**Calculated substitution energy, change in volume per atom and distance to the site's neighbours of point defects in crystals that contain indium**

The following table gives substitution energy, change in volume per atom and distance to the site's neighbours for 13 point defects in crystals that contain indium. Each value is a calculated one. The method is PBEsol, and the program is the unnamed code.

| crystal | crystal structure | defect | substitution energy (eV) | change in volume (%) | mean distance to neighbours (Å) |
|---|---|---|---|---|---|
| InN | wurtzite | Ta-doped, cell of 36 atoms | -1.9 | 0.5 | 1.9636 |
| AlIn5Sb2P4 | P3m1 | As-doped, cell of 36 atoms | -0.6 | -1.2 | 2.5882 |
| AlIn3Sb3N | R3m | Si-doped, +1.2% biaxial strain in the (0001) plane, cell of 32 atoms | -0.2 | 1.8 | 2.5050 |
| Zr2InPd2Sb | I-42d | Ir-doped, cell of 24 atoms | 0.2 | 0.2 | 2.7190 |
| Sc6InCd | P-6m2 | Al-doped, cell of 48 atoms | 0.2 | -0.5 | 3.1011 |
| In3Sb2P | P3m1 | Sn-doped, cell of 24 atoms | 0.5 | 1.0 | 2.8304 |
| La2GaIn | P4/mmm | Zn-doped, cell of 32 atoms | 0.5 | -0.1 | 3.2268 |
| In3AgP2Se2 | P-4m2 | Te-doped, cell of 32 atoms | 0.6 | 2.9 | 2.8588 |
| AlIn5As2P4 | Cm | N-doped, cell of 36 atoms | 0.9 | -2.9 | 2.1798 |
| CuInS2 | P-4m2 | Co-doped, cell of 32 atoms | 1.0 | -0.1 | 2.2158 |
| In3Ag | P6_3/mmc | Mn-doped, cell of 24 atoms | 1.2 | -0.5 | 2.8539 |
| ZnAlInO4 | Imma | Cd-doped, cell of 28 atoms | 2.9 | 0.1 | 2.1911 |
| AlIn5N6 | P3m1 | C-doped, cell of 36 atoms | 3.1 | 0.4 | 2.1487 |

In this table, the substitution energy of C-doped AlIn5N6 is the highest, at 3.1 eV. That of Ta-doped InN is the lowest, at -1.9 eV. Knowing the substitution energy of a crystal here says little about its distance to the site's neighbours. Defects here are neutral. Their energies refer to the pure elements as the source and sink of atoms.